**Crystals of three elements: density and mean nearest-neighbour distance**

Calculations with LDA in SIESTA 5.4.2 provided the density and mean nearest-neighbour distance of the 19 crystals of three elements in the table. Unlike the other columns, the mean atomic mass was derived from the formula.

```json
[
  {"crystal": "TiMoSi4", "structure": "P4/mmm", "density (g/cm³)": 5.313, "mean atomic mass (u)": 42.7, "mean nearest-neighbour distance (Å)": 2.5977},
  {"crystal": "Zn2CdO3", "structure": "I4/mmm", "density (g/cm³)": 7.704, "mean atomic mass (u)": 48.5, "mean nearest-neighbour distance (Å)": 2.0766},
  {"crystal": "Ga2Ge2S5", "structure": "P-3m1", "density (g/cm³)": 4.444, "mean atomic mass (u)": 49.4, "mean nearest-neighbour distance (Å)": 2.4993},
  {"crystal": "Ru3WO8", "structure": "P2/m", "density (g/cm³)": 8.211, "mean atomic mass (u)": 51.3, "mean nearest-neighbour distance (Å)": 1.9224},
  {"crystal": "Zr2CN", "structure": "Pmmn", "density (g/cm³)": 7.128, "mean atomic mass (u)": 52.1, "mean nearest-neighbour distance (Å)": 2.2830},
  {"crystal": "Co2SeS", "structure": "P3m1", "density (g/cm³)": 6.082, "mean atomic mass (u)": 57.2, "mean nearest-neighbour distance (Å)": 2.1422},
  {"crystal": "ZnSn3O4", "structure": "P-1", "density (g/cm³)": 6.061, "mean atomic mass (u)": 60.7, "mean nearest-neighbour distance (Å)": 2.0861},
  {"crystal": "GaInP2", "structure": "P-4m2", "density (g/cm³)": 4.560, "mean atomic mass (u)": 61.6, "mean nearest-neighbour distance (Å)": 2.4110},
  {"crystal": "AlCuAg", "structure": "Imma", "density (g/cm³)": 8.014, "mean atomic mass (u)": 66.1, "mean nearest-neighbour distance (Å)": 2.5439},
  {"crystal": "Al3NiPt", "structure": "P3m1", "density (g/cm³)": 7.713, "mean atomic mass (u)": 66.9, "mean nearest-neighbour distance (Å)": 2.4544},
  {"crystal": "HfNb3Si4", "structure": "Pm", "density (g/cm³)": 7.753, "mean atomic mass (u)": 71.2, "mean nearest-neighbour distance (Å)": 2.4964},
  {"crystal": "Fe2NiPt", "structure": "P2/m", "density (g/cm³)": 12.849, "mean atomic mass (u)": 91.4, "mean nearest-neighbour distance (Å)": 2.5315},
  {"crystal": "Hf3TaC4", "structure": "Pm-3m", "density (g/cm³)": 13.710, "mean atomic mass (u)": 95.6, "mean nearest-neighbour distance (Å)": 2.2620},
  {"crystal": "Cd2PI", "structure": "R3m", "density (g/cm³)": 5.392, "mean atomic mass (u)": 95.7, "mean nearest-neighbour distance (Å)": 2.5657},
  {"crystal": "AlCuPt2", "structure": "P4/mmm", "density (g/cm³)": 14.992, "mean atomic mass (u)": 120.2, "mean nearest-neighbour distance (Å)": 2.6160},
  {"crystal": "Pb2SeS", "structure": "C2/m", "density (g/cm³)": 8.162, "mean atomic mass (u)": 131.4, "mean nearest-neighbour distance (Å)": 2.9693},
  {"crystal": "AuSbTe2", "structure": "R3m", "density (g/cm³)": 9.080, "mean atomic mass (u)": 143.5, "mean nearest-neighbour distance (Å)": 2.8659},
  {"crystal": "PtWTe4", "structure": "Cm", "density (g/cm³)": 9.806, "mean atomic mass (u)": 148.2, "mean nearest-neighbour distance (Å)": 2.6774},
  {"crystal": "AuIrTe2", "structure": "R-3m", "density (g/cm³)": 9.991, "mean atomic mass (u)": 161.1, "mean nearest-neighbour distance (Å)": 2.6066}
]
```

Crystals with a higher mean atomic mass tend to have a larger mean nearest-neighbour distance, although not without exception. An exception is Hf3TaC4: its mean atomic mass is higher than that of TiMoSi4 (95.6 u against 42.7 u), yet its mean nearest-neighbour distance is smaller (2.2620 Å against 2.5977 Å). With 2.9693 Å, the mean nearest-neighbour distance of Pb2SeS is the largest in the set. With 1.9224 Å, that of Ru3WO8 is the smallest. Although the mean atomic mass of Zn2CdO3 (48.5 u) is close to that of Ga2Ge2S5 (49.4 u), their mean nearest-neighbour distance differs markedly: 2.0766 Å against 2.4993 Å.